### Data set of crystals of space group P-43m: entropy at 298 K, longitudinal speed of sound and Poisson's ratio

Here you will find 8 crystals of space group P-43m, each with its entropy at 298 K, longitudinal speed of sound and Poisson's ratio. None of these values are measured. They come from PBEsol calculations run in VASP.

```json
[
  {"crystal": "CdHg3S4", "entropy at 298 K (J/(K·mol of atoms))": 41.8, "longitudinal speed of sound (km/s)": 3.4, "Poisson's ratio": 0.3783},
  {"crystal": "K5Na3S4", "entropy at 298 K (J/(K·mol of atoms))": 38.0, "longitudinal speed of sound (km/s)": 4.3, "Poisson's ratio": 0.3417},
  {"crystal": "ZnBe3Te4", "entropy at 298 K (J/(K·mol of atoms))": 30.0, "longitudinal speed of sound (km/s)": 4.4, "Poisson's ratio": 0.2483},
  {"crystal": "NbCu3Te4", "entropy at 298 K (J/(K·mol of atoms))": 38.9, "longitudinal speed of sound (km/s)": 3.2, "Poisson's ratio": 0.2285},
  {"crystal": "Ge5Sn3", "entropy at 298 K (J/(K·mol of atoms))": 37.3, "longitudinal speed of sound (km/s)": 4.3, "Poisson's ratio": 0.2474},
  {"crystal": "Nb4Fe3RuSb4", "entropy at 298 K (J/(K·mol of atoms))": 28.5, "longitudinal speed of sound (km/s)": 5.7, "Poisson's ratio": 0.3073},
  {"crystal": "Be4TeS3", "entropy at 298 K (J/(K·mol of atoms))": 18.3, "longitudinal speed of sound (km/s)": 6.9, "Poisson's ratio": 0.2228},
  {"crystal": "Cd4TeSe3", "entropy at 298 K (J/(K·mol of atoms))": 44.3, "longitudinal speed of sound (km/s)": 3.5, "Poisson's ratio": 0.3638}
]
```

Across the table, a higher entropy at 298 K tends to go with a lower longitudinal speed of sound. Cd4TeSe3 and NbCu3Te4 go against this tendency. Cd4TeSe3 has the higher entropy at 298 K of the two (44.3 J/(K·mol of atoms) against 38.9 J/(K·mol of atoms)), yet its longitudinal speed of sound (3.5 km/s) is higher than that of NbCu3Te4 (3.2 km/s). The highest longitudinal speed of sound here is that of Be4TeS3, 6.9 km/s, and the lowest is that of NbCu3Te4, 3.2 km/s.